## Minimum optical phonon frequency, minimum direct gap and density for a set of crystals that contain indium

The table lists the minimum optical phonon frequency, minimum direct gap and density of 7 crystals that contain indium, calculated with HISS in the unnamed plane-wave code.

```
crystal             min. optical phonon at Γ (cm⁻¹)  minimum direct gap (eV)  density (g/cm³)
ScIn3N4 (P-43m)                               131.8                     2.77            6.199
AlIn3N4 (P-43m)                               135.2                     2.38            6.455
In3BN4 (P-43m)                                135.8                     2.18            7.035
GaIn3N4 (P-43m)                               134.1                     1.78            6.954
AgInTe2 (I-42d)                                34.4                     1.39            5.881
AlGaIn2Se4 (I-42m)                            -46.2                     0.49            5.142
AlGaIn2Te4 (I-42m)                            -31.5                     0.38            5.645
```

As a rule, where the minimum direct gap is larger, the minimum optical phonon frequency is higher too. One exception is ScIn3N4. Its minimum direct gap is larger than that of In3BN4, 2.77 eV against 2.18 eV, but its minimum optical phonon frequency is lower, 131.8 cm⁻¹ against 135.8 cm⁻¹. ScIn3N4 has the largest minimum direct gap, 2.77 eV, and AlGaIn2Te4 the smallest, 0.38 eV.

A phonon frequency given here as negative is imaginary. The structure in question is therefore not stable in this form.